Lattice parameters a across crystals with the zinc-blende structure that contain arsenic

For 12 crystals with the zinc-blende structure that contain arsenic I calculated the lattice parameters a with PBE, using VASP, and collected the results in the table below. Keep in mind that the mean atomic mass comes from the formula, not from the calculations.

```
crystal  a (Å)  mean atomic mass (u)
BAs       4.82                  42.9
AsO       5.09                  45.5
BeAs      5.18                  42.0
PtAs      5.63                 135.0
GaAs      5.75                  72.3
NbAs      5.81                  83.9
AuAs      5.84                 135.9
InAs      6.19                  94.9
SbAs      6.56                  98.3
PbAs      6.65                 141.1
BiAs      6.71                 142.0
CsAs      8.26                 103.9
```

The largest lattice parameter a in the table belongs to CsAs (8.26 Å). The smallest belongs to BAs (4.82 Å). As a rough rule, crystals with a larger lattice parameter a here also tend to have a higher mean atomic mass, though not in every case. InAs and PtAs go against the trend. The lattice parameter a is larger for InAs (6.19 Å versus 5.63 Å), but the mean atomic mass of InAs (94.9 u) is lower than that of PtAs (135.0 u). Compare NbAs and AuAs. Their lattice parameter a is almost equal, 5.81 Å and 5.84 Å, while the mean atomic mass is 83.9 u for NbAs and 135.9 u for AuAs.